### Crystals that contain cobalt: formation energy, mean nearest-neighbour distance and density

The table lists the formation energy, mean nearest-neighbour distance and density of 9 crystals that contain cobalt, calculated with PBE in the unnamed code. Mean atomic mass is derived from composition and is not a calculated result.

| crystal | structure | formation energy (eV/atom) | mean nearest-neighbour distance (Å) | mean atomic mass (u) | density (g/cm³) |
|---|---|---|---|---|---|
| ScCoO3 | R-3c | -2.12 | 1.934 | 30.38 | 5.255 |
| TiCoNi3Si10 | R3m | -0.36 | 2.333 | 37.58 | 4.486 |
| CoSi2 | P6/mmm | 0.31 | 2.435 | 38.37 | 5.095 |
| Co4CuSi7 | P-43m | -0.35 | 2.311 | 41.32 | 5.292 |
| Co2Si | antifluorite | -0.20 | 2.283 | 48.65 | 6.614 |
| Co5Pd3Si8 | Cm | -0.53 | 2.300 | 52.41 | 6.702 |
| Nb3Co5Ni3 | Cm | -0.14 | 2.536 | 68.13 | 9.060 |
| Nb3CoPd2Ge3 | Amm2 | -0.43 | 2.512 | 85.38 | 9.126 |
| Co3Ni2W2 | I4mm | 0.09 | 2.516 | 94.55 | 12.598 |

Nb3Co5Ni3 has the largest mean nearest-neighbour distance in the table (2.536 Å), ScCoO3 the smallest mean nearest-neighbour distance (1.934 Å). Mean atomic mass and mean nearest-neighbour distance tend to rise together: a higher mean atomic mass mostly means a larger mean nearest-neighbour distance. Co2Si and TiCoNi3Si10 run against the tendency. Co2Si has the higher mean atomic mass, 48.65 u against 37.58 u, yet the smaller mean nearest-neighbour distance, 2.283 Å against 2.333 Å. The same reversal holds for Co5Pd3Si8 relative to CoSi2: a higher mean atomic mass (52.41 u against 38.37 u) together with a smaller mean nearest-neighbour distance (2.300 Å against 2.435 Å).